The table below lists the refractive index and minimum direct gap of 15 crystals of space group Fm-3m, which we calculate with r2SCAN+D3(BJ)-ATM in the unnamed code.

| crystal | long-wavelength refractive index | minimum direct gap (eV) |
|---|---|---|
| Sr2HfGeO6 | 2.000 | 5.39 |
| Ba2HfTiO6 | 2.244 | 2.91 |
| Cs2SeBr6 | 2.026 | 2.33 |
| Sr2HfSnO6 | 1.971 | 4.93 |
| K2TaNbO6 | 2.301 | 2.26 |
| Sr2HfSiO6 | 1.983 | 4.93 |
| Cs2SnF6 | 1.435 | 6.81 |
| Sr2NbInO6 | 2.058 | 4.22 |
| Sr2NbGaO6 | 2.091 | 3.83 |
| Sr2TaAlO6 | 2.004 | 4.19 |
| Cs2SiF6 | 1.409 | 8.18 |
| Ba2TaAlO6 | 2.078 | 4.15 |
| Sr2LaNbO6 | 2.058 | 3.64 |
| Sr2NbAlO6 | 2.059 | 3.51 |
| Sr2ScNbO6 | 2.118 | 3.29 |

In most cases, a larger minimum direct gap goes together with a lower refractive index. One departure is seen for Sr2NbGaO6, whose minimum direct gap of 3.83 eV is larger than the 2.33 eV of Cs2SeBr6, while its refractive index of 2.091 is higher than the 2.026 of Cs2SeBr6. On average, the minimum direct gap comes to 3.94 eV for the 12 crystals that contain oxygen and to 5.77 eV for the rest. The table places Cs2SiF6 at one end of the minimum direct gap range, with 8.18 eV, and K2TaNbO6 at the other, with 2.26 eV. Going down a group in the series Sr2HfSiO6 4.93 eV, Sr2HfGeO6 5.39 eV, Sr2HfSnO6 4.93 eV, the minimum direct gap changes direction along the way.